**Calculated volume per atom, formation energy and band gap: crystals that contain zinc**

Each row is one of 11 crystals that contain zinc, with its volume per atom, formation energy and band gap as calculated with r2SCAN+D3(BJ)-ATM in the unnamed code.

```
crystal    structure  volume per atom (Å³)  formation energy (eV/atom)  band gap (eV)
ZnAl2O4       spinel                   9.4                      -2.923            4.8
MgZnS2        Pmc2_1                  20.9                      -1.360            3.4
MgZnO2          R-3m                   9.4                      -2.289            3.0
Mg3Zn2O5      I4/mmm                   9.4                      -2.437            2.9
ZnSnO3           R-3                  11.3                      -1.754            2.2
MgZnTe2       Pmc2_1                  30.7                      -0.772            2.2
MgZn4O5         Imm2                  11.7                      -1.882            1.6
Zn4Te3S         Pmm2                  25.8                      -0.628            1.4
MgZn4S3O2       Imm2                  16.1                      -1.383            1.4
ZnSnN2         P-6m2                  14.6                       0.706            0.0
ZnGeN2         P-6m2                  12.7                       0.653            0.0
```

There's a trend here: go to a larger band gap and the formation energy tends to be lower. Take MgZnS2 and MgZn4O5, though. The band gap of MgZnS2 is larger, 3.4 eV to 1.6 eV, but its formation energy, at -1.360 eV/atom, is higher than the -1.882 eV/atom of MgZn4O5. Next, MgZnTe2 and MgZn4S3O2 give us one more exception. Even though MgZnTe2 has the larger band gap (2.2 eV, compared with 1.4 eV for MgZn4S3O2), the formation energy of MgZnTe2 is higher, at -0.772 eV/atom against -1.383 eV/atom.